**Computed mean nearest-neighbour distance, minimum direct gap and formation energy for crystals that contain barium**

For 17 crystals that contain barium, I calculated the mean nearest-neighbour distance, minimum direct gap and formation energy with HSE06 as implemented in the unnamed code. The results are collected in the following table.

```
crystal	mean nearest-neighbour distance (Å)	minimum direct gap (eV)	formation energy (eV/atom)
Ba2ScAl3O8 (P3)	1.92	5.435	-3.185
Ba2Al3InO8 (P3)	1.92	4.708	-2.809
BaSrGe2O6 (Fm-3m)	2.09	1.516	-2.190
Ba2ZnWO6 (Fm-3m)	2.13	4.637	-2.501
Ba3MoO6 (C2/m)	2.13	3.783	-2.571
Ba3ZrTi2O9 (P-3m1)	2.16	3.792	-3.290
Ba2YTaO6 (C2/m)	2.17	5.117	-3.295
Ba2LaTaO6 (C2/m)	2.18	5.232	-3.193
Ba2ScTaO6 (Fm-3m)	2.19	4.698	-3.324
Ba2TaInO6 (Fm-3m)	2.19	5.969	-2.773
Ba3Zr2TiO9 (P-3m1)	2.20	4.314	-3.355
BaTiS4 (C2/c)	2.32	2.467	-1.478
Ba4MgO5 (I4/m)	2.42	3.674	-2.411
BaW2Se6 (C2/m)	2.54	1.038	-0.695
BaSr3O4 (Pm-3m)	2.63	3.915	-2.671
BaAgSeF (P4/nmm)	2.71	2.240	-2.214
Ba2SrCaLi4Bi4 (C2/m)	3.06	1.110	-0.972
```

The formation energy and the minimum direct gap mostly move in opposite directions in this table: a higher formation energy usually goes with a smaller minimum direct gap. The tendency does not hold for Ba2TaInO6 and Ba3Zr2TiO9. The formation energy of Ba2TaInO6 is higher (-2.773 eV/atom, against -3.355 eV/atom for Ba3Zr2TiO9). Its minimum direct gap is larger (5.969 eV, against 4.314 eV). The mean minimum direct gap is 4.368 eV among the 13 crystals that contain oxygen and 1.714 eV among the others.